## On the density of states near the Fermi level, formation energy and volume per atom of crystals of space group P-4m2

The following table holds calculated density of states near the Fermi level, formation energy and volume per atom for 6 crystals of space group P-4m2. The calculations used LDA and were run in SIESTA 5.4.2. Mean atomic masses are given by the formula of each crystal and are not calculated results.

| crystal | DOS within 0.2 eV of the Fermi level (states/eV per atom) | formation energy (eV/atom) | volume per atom (Å³) | mean atomic mass (u) |
|---|---|---|---|---|
| Pb2NCl | 0.5 | -0.2183 | 24.8 | 115.96 |
| Ge3Pb | 0.1 | 0.1911 | 26.8 | 106.27 |
| Sn2NCl | 0.3 | -0.3952 | 20.8 | 71.72 |
| MoSnS4 | 0.8 | -0.4356 | 18.6 | 57.15 |
| Zr2Mn3Fe3N2 | 0.7 | -0.6058 | 10.8 | 54.28 |
| BSbP2 | 0.3 | 0.1522 | 17.7 | 48.63 |

The volume per atom and the mean atomic mass mostly rise together: crystals with a larger volume per atom usually show a higher mean atomic mass. Compare Ge3Pb and Pb2NCl: the first has the larger volume per atom, 26.8 Å³ against 24.8 Å³, but its mean atomic mass is lower, 106.27 u against 115.96 u. The largest volume per atom in the table belongs to Ge3Pb, the smallest volume per atom to Zr2Mn3Fe3N2.